The table lists the distance to the site's neighbours and substitution energy of 7 point defects in crystals that contain barium. All values were calculated with PBEsol in the unnamed plane-wave code.

| crystal | crystal structure | defect | mean distance to neighbours (Å) | substitution energy (eV) |
|---|---|---|---|---|
| Ba2LaRuO6 | P-1 | Mn-doped, cell of 40 atoms | 1.924 | -1.518 |
| Ba2MgGa7 | P-4m2 | Sn-doped, cell of 40 atoms | 2.761 | -0.208 |
| BaMgAgGe2 | I-4m2 | In-doped, cell of 45 atoms | 2.800 | 0.435 |
| Ba2Mn3As2O2 | I-4m2 | Te-doped, cell of 36 atoms | 2.631 | 0.472 |
| BaSi2 | P4_332 | Al-doped, cell of 48 atoms | 2.486 | 0.475 |
| BaGa2 | P4/nmm | Cd-doped, cell of 24 atoms | 2.811 | 0.525 |
| BaSr2Ti3O9 | P-3m1 | Sc-doped, cell of 30 atoms | 2.055 | 1.565 |

The distance to the site's neighbours is largest for Cd-doped BaGa2 (2.811 Å) and smallest for Mn-doped Ba2LaRuO6 (1.924 Å). Knowing the substitution energy of a crystal in this table says little about its distance to the site's neighbours. The 3 crystals that contain oxygen have a mean distance to the site's neighbours of 2.203 Å, the rest one of 2.715 Å. These energies are for neutral defects, taking the pure elements as the source and sink of atoms.